## Computed electron affinity, minimum direct gap and ionisation energy of sheets that contain bromine

The table lists electron affinity, minimum direct gap and ionisation energy for 9 sheets that contain bromine, calculated at the LDA level with GPAW 26.7.0. The geometries were relaxed with rev-vdW-DF2 prior to these calculations.

```
crystal	form	electron affinity (eV)	minimum direct gap (eV)	ionisation energy (eV)
CdPbBr4	single layer	3.850	3.3	6.834
MoBr2O2	2 layers	5.888	1.0	6.814
PbBr2	parallel, Br over a deeper Br	4.387	2.5	6.799
SnPbBr4	2 layers	4.670	2.3	6.706
GaSBr	2 layers	5.299	1.4	6.585
AlTlBr4	single layer	4.019	3.0	6.545
Al2InTlBr8	2 layers	4.227	2.2	6.428
GePbPBr	single layer	4.785	0.9	5.466
InBr	single layer	2.903	2.4	5.305
```

The minimum direct gap ranges from 0.9 eV for GePbPBr to 3.3 eV for CdPbBr4. A larger electron affinity generally goes with a smaller minimum direct gap across these crystals. The tendency does not hold for AlTlBr4 and InBr. With a larger electron affinity (4.019 eV against 2.903 eV), AlTlBr4 still has a larger minimum direct gap (3.0 eV against 2.4 eV).